Table of maximum atomic spin moments for crystals of three elements

We calculated the maximum atomic spin moments of 14 crystals of three elements with GAM, using VASP. The table collects the results. The geometries come from an earlier relaxation with r2SCAN, not from the method used for the values. Mean atomic mass is given for reference. It is determined by the formula, not computed.

```
crystal   structure  mean atomic mass (u)  max. spin moment of an atom (μB)
NiAsO4       I4_1md                 32.94                             0.826
InMoO4         Cmmm                 45.79                             0.954
Ti3VO8         Immm                 26.88                             1.039
TiVO4        I4_1md                 27.13                             1.096
TiV3O8         Immm                 27.39                             1.135
NiMoO3          R-3                 40.53                             1.196
V3GaCo4      I4/mmm                 57.29                             1.303
TiNiO3          R-3                 30.91                             1.505
ZrNiO3          R-3                 39.58                             1.534
ZrFeCo         Imma                 68.67                             2.499
ScFeCo         Imma                 53.24                             2.579
YFeCo          Imma                 67.89                             2.638
LaFeCo         Imma                 84.56                             2.663
Mn3GaCo4     I4/mmm                 58.78                             3.243
```

Crystals with a higher mean atomic mass mostly have a larger maximum atomic spin moment too. InMoO4 and TiNiO3 go against this. InMoO4 has the higher mean atomic mass, 45.79 u to 30.91 u, while its maximum atomic spin moment of 0.954 μB is smaller than the 1.505 μB of TiNiO3. Swapping one element for the next one down its group raises the maximum atomic spin moment each time: ScFeCo 2.579 μB, YFeCo 2.638 μB, LaFeCo 2.663 μB.